Computed values of maximum gap near the Fermi level and defect formation energy: point defects in crystals that contain zinc

For each of 8 point defects in crystals that contain zinc, the table gives maximum gap near the Fermi level and defect formation energy. The values come from calculations with PBEsol, carried out in the unnamed plane-wave code.

<table>
<tr><th>crystal</th><th>crystal structure</th><th>defect</th><th>max. gap near the Fermi level (eV)</th><th>defect formation energy (eV)</th></tr>
<tr><td>Ba2ZnAsN</td><td>P2_1/m</td><td>N interstitial, cell of 31 atoms</td><td>0.2</td><td>0.6</td></tr>
<tr><td>MgZnO2</td><td>Cmmm</td><td>O vacancy (site 2 of 2), cell of 31 atoms</td><td>1.9</td><td>4.8</td></tr>
<tr><td>Mg2ZnCdO4</td><td>P4/mmm</td><td>Cd-on-Zn antisite, cell of 32 atoms</td><td>0.3</td><td>0.6</td></tr>
<tr><td>ZnCdSi2O6</td><td>R3</td><td>Si interstitial, cell of 41 atoms</td><td>1.3</td><td>5.9</td></tr>
<tr><td>ZnHg2Te3</td><td>C2</td><td>Zn vacancy, cell of 23 atoms</td><td>0.3</td><td>1.5</td></tr>
<tr><td>Mg5ZnO6</td><td>Amm2</td><td>O vacancy (site 5 of 6), cell of 47 atoms</td><td>1.9</td><td>5.6</td></tr>
<tr><td>Zn3Be2SeS4</td><td>R3m</td><td>S vacancy (site 4 of 4), cell of 39 atoms</td><td>0.8</td><td>3.7</td></tr>
<tr><td>ScZn3GaO6</td><td>R3m</td><td>O vacancy (site 3 of 6), cell of 32 atoms</td><td>0.8</td><td>4.2</td></tr>
</table>

Where the defect formation energy is higher, the maximum gap near the Fermi level is mostly larger as well. The tendency does not hold in every case. Compare the Si interstitial in ZnCdSi2O6 and the O vacancy in MgZnO2: the former has the higher defect formation energy (5.9 eV against 4.8 eV), but its maximum gap near the Fermi level is smaller (1.3 eV against 1.9 eV). Averaged over the 5 crystals that contain oxygen, the maximum gap near the Fermi level is 1.2 eV. Over the others it is 0.4 eV. All defects are in the neutral charge state, and their energies are given for exchange of atoms with the pure elements.